# Calculated band gaps of crystals that contain selenium

For a first look at crystals that contain selenium, the table shows the band gaps of 6 of them, as calculated with HSE03 in VASP. A different method, r2SCAN+rVV10, was used earlier to relax the crystal structures. The mean atomic mass in the table is not a result of the calculations. It follows directly from the chemical formula.

```
crystal   structure  mean atomic mass (u)  band gap (eV)
Zn2SeS         Amm2                    60            0.4
Cd2SeS         Amm2                    84            0.5
MoSe2          Pa-3                    85            0.0
GeSb2Se4        R3m                    90            0.3
MoTeSe       P6_3mc                   101            1.0
GeBi2Se4        R3m                   115            0.4
```

The band gap runs from 0.0 eV for MoSe2 up to 1.0 eV for MoTeSe. For this set of crystals, there is no clear link between the band gap and the mean atomic mass.